# Crystals of space group R-3m that contain selenium: formation energy and mean nearest-neighbour distance

Below you will find 10 crystals of space group R-3m that contain selenium. Their formation energy and mean nearest-neighbour distance were computed with PET-MAD-S 1.6 in UPET.

```
crystal	formation energy (eV/atom)	mean nearest-neighbour distance (Å)
Pb4TeSe3	-0.6398	3.12
Sn5Te3Se2	-0.3282	3.11
Bi2Se3	0.0830	2.91
SrMgSe2	-1.8905	2.88
NaInSe2	-1.0177	2.83
MgHgSe2	-0.7159	2.79
MgCdSe2	-1.0465	2.77
CsTe2Se6	-0.1046	2.74
KTe2Se6	-0.0640	2.72
MgZnSe2	-0.9826	2.69
```

Sorting by formation energy does not bring any clear order into mean nearest-neighbour distance for this set.